Surface energy, minimum direct gap and mean nearest-neighbour distance of films with (001) faces

The table below lists the surface energy, minimum direct gap and mean nearest-neighbour distance of 12 films with (001) faces, all calculated with r2SCAN in VASP.

\begin{tabular}{lrrrrr}
\hline
crystal & crystal structure & film & surface energy (J/m²) & minimum direct gap (eV) & mean nearest-neighbour distance (Å) \\
\hline
PbF2(001) & Pnma & 7.6 Å & 0.256 & 5.120 & 2.35 \\
NaBrO3(001) & P2\_13 & 10.0 Å & 0.235 & 4.987 & 1.80 \\
SiGeO4(001) & C2 & 12.7 Å & 1.388 & 3.668 & 1.64 \\
TiO2(001) & Pnma & 13.6 Å & 0.858 & 3.124 & 1.84 \\
HfO2(001) & P4\_2/mnm & 4.8 Å & 2.577 & 3.095 & 1.98 \\
BaO2(001) & I4/mmm & 16.9 Å & 0.341 & 2.811 & 1.89 \\
Na3SbS4(001) & I-43m & 7.1 Å & 0.254 & 2.708 & 2.55 \\
BaSe(001) & rock salt & 16.7 Å & 0.340 & 2.325 & 3.28 \\
Cs2Se(001) & Pnma & 16.0 Å & 0.191 & 2.118 & 3.53 \\
SnO2(001) & Fd-3m & 11.2 Å & 1.046 & 1.596 & 2.08 \\
Pb3TeSe2(001) & Immm & 19.8 Å & 0.411 & 0.562 & 3.01 \\
RhAsTe(001) & P2\_13 & 12.3 Å & 0.923 & 0.294 & 2.50 \\
\hline
\end{tabular}

Across the table, the minimum direct gap was generally smaller for crystals whose mean nearest-neighbour distance was larger. The tendency did not hold for PbF2(001) and TiO2(001). Although the mean nearest-neighbour distance of PbF2(001) was larger (2.35 Å, compared with 1.84 Å), its minimum direct gap came out larger (5.120 eV, compared with 3.124 eV). For Na3SbS4(001) and RhAsTe(001), the mean nearest-neighbour distance was almost the same (2.55 Å and 2.50 Å), while the minimum direct gap was clearly different (2.708 eV and 0.294 eV).